### Calculation of volume per atom, density and minimum direct gap for crystals that contain potassium

The table lists the volume per atom, density and minimum direct gap of 10 crystals that contain potassium, as calculated with WC in SIESTA.

| crystal | structure | volume per atom (Å³) | density (g/cm³) | minimum direct gap (eV) |
|---|---|---|---|---|
| K2TaNbO6 | Fm-3m | 12.697 | 5.9 | 1.7 |
| RbKBi2F8 | P2/m | 17.372 | 5.5 | 4.5 |
| KNaO | half-Heusler | 18.110 | 2.4 | 2.2 |
| K2CuAuO4 | Amm2 | 18.655 | 4.5 | 0.9 |
| K2HBrO | P2_1/m | 22.461 | 2.6 | 3.7 |
| K2S3 | Cmc2_1 | 26.225 | 2.2 | 1.3 |
| Rb2K3Cl5 | C2/m | 26.782 | 2.9 | 5.3 |
| KNaCl2 | P4/mmm | 26.784 | 2.1 | 4.8 |
| K2AuP | Cmcm | 27.412 | 4.6 | 0.9 |
| K4ZnAs2 | C222_1 | 32.693 | 2.7 | 0.9 |

No consistent trend of the minimum direct gap with the density could be identified in the table.